The table lists the density, volume per atom and formation energy of 16 crystals of space group C2/m, as calculated at the PBEsol level with Quantum ESPRESSO. Unlike the other quantities, the mean atomic mass follows from the composition alone and was not obtained from the calculations.

```
crystal       density (g/cm³)  mean atomic mass (u)  volume per atom (Å³)  formation energy (eV/atom)
ZrTi7N8                  5.80                  33.6                  9.63                       -1.94
Ti3VO8                   4.41                  26.9                 10.13                       -2.94
ZnGeO3                   5.89                  37.2                 10.49                       -1.60
TiTa2C3                 11.62                  74.3                 10.62                       -0.81
ZrNbN2                   7.96                  53.0                 11.06                       -1.62
Na2IrO3                  7.01                  47.7                 11.31                       -1.23
YSc4N5                   4.77                  33.9                 11.78                       -2.02
Zr2HfCN2                 9.27                  66.8                 11.97                       -1.67
Y2ScAlN4                 5.26                  38.2                 12.06                       -1.63
Li2LaAlO4                4.00                  30.5                 12.64                       -2.51
PtRu2                   15.86                 132.4                 13.86                        0.01
Mg2Zn2SiGeS8             3.37                  38.3                 18.91                       -0.71
TaAsO                    7.50                  90.6                 20.07                       -1.16
Au2As3                   9.44                 123.7                 21.75                        0.04
W5Te8                   10.66                 149.2                 23.25                        0.14
RbK5I6                   3.31                  86.9                 43.57                       -1.63
```

Where the formation energy is higher, the mean atomic mass is mostly higher too. A departure from this tendency is seen for Mg2Zn2SiGeS8 and RbK5I6. Although the formation energy of Mg2Zn2SiGeS8 (-0.71 eV/atom) is higher than that of RbK5I6 (-1.63 eV/atom), its mean atomic mass is lower, at 38.3 u against 86.9 u. The mean formation energy is -1.89 eV/atom for the 5 crystals that contain oxygen and -1.08 eV/atom for those that do not. For ZnGeO3 and RbK5I6, the formation energy is nearly identical (-1.60 eV/atom and -1.63 eV/atom), but the mean atomic mass differs markedly (37.2 u and 86.9 u). Of all entries, W5Te8 has the highest formation energy and Ti3VO8 the lowest, with 0.14 eV/atom and -2.94 eV/atom respectively.

It should be kept in mind that the synthesis of all these crystals is not demonstrated by such calculations, and some are known only on paper.